This table holds calculated surface energy and work function for 16 films that contain niobium. I ran the calculations in VASP at the PBE level.

```
crystal         crystal structure    film  surface energy (J/m²)  work function (eV)
NbW2Mo(010)                  Imm2   9.1 Å                    2.9                 4.6
NbIrGe(001)                  Pnma  14.9 Å                    2.3                 4.4
Nb2AsP(010)                  Imm2   5.2 Å                    2.5                 4.4
TaNbAsP(11-20)               P3m1   6.7 Å                    2.1                 4.4
TiNbAl6(010)                 C2/m   5.8 Å                    1.9                 4.4
Ta2NbC3(10-10)              P-3m1   5.5 Å                    3.2                 4.3
TaNbN2(100)                  Amm2  10.3 Å                    3.0                 4.2
NbVN2(11-20)                 P3m1   6.2 Å                    1.4                 4.1
TaNbC2(11-20)                R-3m   4.8 Å                    3.3                 4.1
NbSi2(0001)                P6_422   6.6 Å                    2.3                 4.1
NbN(110)              zinc blende  13.5 Å                    0.3                 4.0
NbMo2(0001)             CdI2 type   8.4 Å                    3.1                 3.9
NbMoCN(11-20)                P3m1   5.9 Å                    2.3                 3.8
HfNbC2(11-20)               P-6m2   4.8 Å                    3.3                 3.7
TiNbInC(11-20)              P-6m2   7.9 Å                    2.1                 3.6
TiNb(100)                    Cmmm   9.8 Å                    1.9                 3.5
```

The 4 crystals that contain nitrogen have a mean surface energy of 1.8 J/m², the others one of 2.6 J/m². In these data the surface energy shows no clear dependence on the work function.